The mean nearest-neighbour distance, elastic constant C33 and transverse speed of sound given below for 10 crystals of space group P-6m2 were obtained from PET-MAD-S 1.6 calculations performed with UPET.

| crystal | mean nearest-neighbour distance (Å) | C33 (GPa) | transverse speed of sound (km/s) |
|---|---|---|---|
| Cs4PCl | 3.53 | 19 | 1.16 |
| Tl3Br2Cl | 3.29 | 34 | 1.06 |
| BaAs | 2.99 | 54 | 1.93 |
| K2ZnCdP2 | 2.79 | 47 | 2.77 |
| NbRuGe | 2.61 | 319 | 2.55 |
| Nb4AlSiN2 | 2.34 | 307 | 3.87 |
| NbRuMoC | 2.29 | 484 | 3.31 |
| TiRuWC | 2.26 | 471 | 3.02 |
| Ti4AlSiN2 | 2.25 | 303 | 5.08 |
| Ta2NbCN2 | 2.22 | 662 | 3.82 |

Ti4AlSiN2 shows the highest transverse speed of sound of all entries, 5.08 km/s. At the other end of the range lies Tl3Br2Cl, with 1.06 km/s. There is a general tendency for the transverse speed of sound to decrease as the mean nearest-neighbour distance increases. A comparison of Nb4AlSiN2 and TiRuWC runs against this tendency. Nb4AlSiN2 has the larger mean nearest-neighbour distance of the two (2.34 Å against 2.26 Å), while its transverse speed of sound (3.87 km/s) is higher than that of TiRuWC (3.02 km/s). Averaged over the 3 crystals that contain nitrogen, the transverse speed of sound is 4.26 km/s. For the other crystals the average is 2.26 km/s. With a mean nearest-neighbour distance of 2.29 Å for NbRuMoC and 2.25 Å for Ti4AlSiN2, the two crystals are almost equal in this respect, but the transverse speed of sound is 3.31 km/s for NbRuMoC and 5.08 km/s for Ti4AlSiN2.